# Computed maximum atomic spin moment and band gap on the k-point mesh of crystals that contain oxygen

The following 11 crystals that contain oxygen were calculated with PBE+U. The program was VASP. The table shows their maximum atomic spin moment and band gap on the k-point mesh. A gap below 0.1 eV counts as zero.

```
crystal      structure  max. spin moment of an atom (μB)  gap on the k-point mesh (eV)
Sr2NiB6O12         R-3                              1.81                           4.8
Ca8MnSi2O14         C2                              3.04                           2.1
RbVMo2O8          C2/m                              1.83                           1.9
Li2V3WO8          C2/c                              1.86                           1.5
VCuSb2O6        P2_1/c                              0.00                           0.9
MnCr5O12            C2                              4.07                           0.5
Sr2MnAs2O9        C2/c                              3.19                           0.2
VMn3O6            Cmmm                              4.11                           0.0
Cr3NiAg4O8        P2/m                              2.96                           0.0
MnAg2OF4          Cmcm                              4.53                           0.0
Sr2CrCu2O5        Immm                              3.51                           0.0
```

Among these crystals, the maximum atomic spin moment of MnAg2OF4 is largest, namely 4.53 μB. That of VCuSb2O6 is smallest, namely 0.00 μB. The maximum atomic spin moment and the band gap on the k-point mesh tend to move in opposite directions. Where the maximum atomic spin moment is larger, the band gap on the k-point mesh is mostly smaller. Compare MnCr5O12 and Cr3NiAg4O8. The maximum atomic spin moment of MnCr5O12 is larger, at 4.07 μB against 2.96 μB. Yet its band gap on the k-point mesh is larger: 0.5 eV against 0.0 eV. We may divide the table into two groups. The 5 crystals that contain manganese have a mean maximum atomic spin moment of 3.79 μB. The others have one of 2.00 μB.